Calculated ionisation energy and minimum direct gap for films that contain sulfur

This table covers 9 films that contain sulfur. Their ionisation energy and minimum direct gap were calculated in SIESTA at the PBEsol level. The structures had been relaxed beforehand with PBE.

| crystal | crystal structure | film | ionisation energy (eV) | minimum direct gap (eV) |
|---|---|---|---|---|
| CdSnS3(11-20) | R-3 | 9.9 Å | 6.340 | 1.2 |
| Ga2S3(010) | Cc | 6.6 Å | 5.983 | 2.0 |
| HfTiS4(010) | Pc | 17.9 Å | 5.784 | 0.4 |
| CdS(11-20) | wurtzite | 4.2 Å | 6.242 | 2.6 |
| Pb3Se2S(11-20) | P-3m1 | 4.3 Å | 4.752 | 1.8 |
| Zn4CdSeS4(11-20) | R3m | 7.9 Å | 5.991 | 2.2 |
| ZnCdSeS(11-20) | P3m1 | 8.2 Å | 5.978 | 2.0 |
| MgBe2Pb2S5(100) | C2/m | 19.3 Å | 5.391 | 0.9 |
| CsGaS2(001) | C2/c | 8.3 Å | 4.972 | 2.7 |

Here the minimum direct gap does not follow the ionisation energy in any obvious way. In this set, the minimum direct gap is largest for CsGaS2(001) (2.7 eV) and smallest for HfTiS4(010) (0.4 eV).